Calculated density and mean nearest-neighbour distance for crystals of space group P4mm that contain nitrogen

Below you find the density and mean nearest-neighbour distance of 8 crystals of space group P4mm that contain nitrogen. None of these values were measured. They were calculated with rev-vdW-DF2 in VASP. The column with the mean atomic mass needs no calculation. You can get it from the formula alone.

| crystal | density (g/cm³) | mean atomic mass (u) | mean nearest-neighbour distance (Å) |
|---|---|---|---|
| Ta3Nb3CN5 | 11.5 | 75.30 | 2.21 |
| Hf3Nb3CN5 | 10.9 | 74.69 | 2.21 |
| NbCr2WN2 | 10.4 | 68.13 | 2.07 |
| HfNbCr2N2 | 9.7 | 67.23 | 2.10 |
| Nb3Mo3CN5 | 8.5 | 54.05 | 2.17 |
| NbCr2MoN2 | 8.2 | 53.48 | 2.05 |
| MoBiN3 | 8.1 | 69.39 | 1.98 |
| TiNbCr2N2 | 7.0 | 45.46 | 2.05 |

A pattern appears when we sort by mean nearest-neighbour distance. As the mean nearest-neighbour distance becomes larger, the density mostly becomes higher. Some crystals may break the pattern. The trend has exceptions, and Nb3Mo3CN5 and NbCr2WN2 are one example. Nb3Mo3CN5 has a larger mean nearest-neighbour distance than NbCr2WN2 (2.17 Å versus 2.07 Å). Still, the density of Nb3Mo3CN5 is lower (8.5 g/cm³ versus 10.4 g/cm³).